### Results for crystals that contain titanium: Fermi velocity and maximum zone-centre phonon frequency without LO shift

For 12 crystals that contain titanium we calculated the Fermi velocity and maximum zone-centre phonon frequency without LO shift with PBE in GPAW, and the results are in the table below. The mean atomic mass is simply derived from the formula, so it does not depend on the calculations.

| crystal | mean atomic mass (u) | mean Fermi velocity (×10⁵ m/s) | max. phonon at Γ, no LO shift (cm⁻¹) |
|---|---|---|---|
| TiGa3 (I4/mmm) | 64.26 | 5.4 | 259.2 |
| TiTaW2 (Pmmm) | 149.12 | 4.5 | 276.8 |
| TiNbGe2 (Cmmm) | 71.51 | 4.0 | 276.7 |
| Ti2O (CdI2 type) | 37.24 | 3.7 | 479.4 |
| Ti2PtMo (Heusler) | 96.69 | 3.4 | 258.4 |
| TiMnSb2 (P-3m1) | 86.58 | 3.4 | 242.1 |
| Ti2SiGe (P2/m) | 49.11 | 3.4 | 339.8 |
| Ti2AlGa (Pmmm) | 48.11 | 3.3 | 309.3 |
| TiGe (P6_3/mmc) | 60.25 | 3.1 | 316.8 |
| Ti2AlCu (Pmmm) | 46.57 | 3.0 | 332.0 |
| TiMoC (P3m1) | 51.94 | 2.0 | 649.6 |
| TiSiC2 (R3m) | 24.99 | 1.7 | 739.1 |

On the whole, the maximum zone-centre phonon frequency without LO shift and the mean atomic mass move in opposite directions: a higher maximum zone-centre phonon frequency without LO shift tends to come with a lower mean atomic mass. The trend breaks for TiMoC and Ti2AlCu. TiMoC has a maximum zone-centre phonon frequency without LO shift of 649.6 cm⁻¹ and Ti2AlCu one of 332.0 cm⁻¹, yet the mean atomic mass is 51.94 u for TiMoC and 46.57 u for Ti2AlCu, so higher for TiMoC. The maximum zone-centre phonon frequency without LO shift ranges from 242.1 cm⁻¹ for TiMnSb2 up to 739.1 cm⁻¹ for TiSiC2.